**Computed mean nearest-neighbour distance, ionisation energy, band gap and surface energy in films that contain tellurium**

In this table you will find 12 films that contain tellurium. I computed their mean nearest-neighbour distance, ionisation energy, band gap and surface energy with PBEsol, running the unnamed code.

| crystal | crystal structure | film | mean nearest-neighbour distance (Å) | ionisation energy (eV) | band gap (eV) | surface energy (J/m²) |
|---|---|---|---|---|---|---|
| HgTe(110) | zinc blende | 7.0 Å | 2.7717 | 4.9 | 0.7 | 0.2 |
| Zn2CdHg2Te5(010) | Imm2 | 8.9 Å | 2.6793 | 5.0 | 0.9 | 0.2 |
| Mg2CdHgTe4(11-20) | P3m1 | 11.4 Å | 2.7589 | 5.4 | 1.4 | 0.3 |
| GeSnTeSe(11-20) | R3m | 4.2 Å | 2.6574 | 4.7 | 0.8 | 0.3 |
| CdTe(110) | zinc blende | 9.2 Å | 2.7647 | 5.3 | 1.4 | 0.3 |
| HgZnTe2(110) | I-42d | 6.7 Å | 2.6288 | 5.1 | 1.2 | 0.3 |
| Zn5Te2Se2S(11-20) | R3m | 8.1 Å | 2.4175 | 5.5 | 1.8 | 0.3 |
| Zn2CdTe3(100) | I-4m2 | 11.0 Å | 2.6333 | 5.1 | 1.5 | 0.3 |
| Mg2Zn3Te5(010) | R3m | 6.6 Å | 2.6286 | 5.5 | 2.0 | 0.3 |
| ZnTe(11-20) | P6_422 | 7.1 Å | 2.5960 | 4.7 | 0.6 | 0.4 |
| Ga2GeTe(110) | I-42d | 8.4 Å | 2.5033 | 4.6 | 0.6 | 0.6 |
| Al2CuAgTe4(100) | I-42m | 9.1 Å | 2.5455 | 5.0 | 0.6 | 0.8 |

Where the band gap is larger, the ionisation energy is mostly higher as well. I would point to GeSnTeSe(11-20) and Al2CuAgTe4(100) as a case that goes against this. Although GeSnTeSe(11-20) has the larger band gap (0.8 eV, compared with 0.6 eV), its ionisation energy (4.7 eV) is lower than that of Al2CuAgTe4(100) (5.0 eV).